The following 11 crystals that contain oxygen are shown with elastic constant C33, elastic constant C12 and minimum optical phonon frequency. The calculations used MACE-MPA-0 and were run in MACE.

<table>
<tr><th>crystal</th><th>C33 (GPa)</th><th>C12 (GPa)</th><th>min. optical phonon at Γ (cm⁻¹)</th></tr>
<tr><td>Zn6Te5O (P31m)</td><td>100.86</td><td>39.87</td><td>49.00</td></tr>
<tr><td>Sr2AlBiO6 (P4/mmm)</td><td>252.59</td><td>56.63</td><td>-78.59</td></tr>
<tr><td>LuNbSi2O8 (I-4m2)</td><td>450.20</td><td>63.92</td><td>136.22</td></tr>
<tr><td>Ba3HfPb2O9 (P4/mmm)</td><td>222.48</td><td>66.11</td><td>49.47</td></tr>
<tr><td>KLaSn2O6 (P4/mmm)</td><td>279.79</td><td>74.11</td><td>48.62</td></tr>
<tr><td>CaSnSO2 (P4/mmm)</td><td>63.13</td><td>84.92</td><td>-270.47</td></tr>
<tr><td>Cs2TaNbO6 (P4/mmm)</td><td>309.88</td><td>94.59</td><td>-340.47</td></tr>
<tr><td>SrAl2SnO6 (R3)</td><td>269.36</td><td>120.41</td><td>136.92</td></tr>
<tr><td>MgTiO3 (R-3)</td><td>254.18</td><td>130.24</td><td>211.36</td></tr>
<tr><td>TiInO3 (R3c)</td><td>183.05</td><td>152.83</td><td>97.01</td></tr>
<tr><td>WO3 (P4/nmm)</td><td>235.56</td><td>199.33</td><td>-54.80</td></tr>
</table>

The elastic constant C12 ranges from 39.87 GPa for Zn6Te5O to 199.33 GPa for WO3. No clear link between minimum optical phonon frequency and elastic constant C12 appears in these data.

A negative entry in this table is an imaginary frequency. Such a frequency shows that this form of the structure is not stable.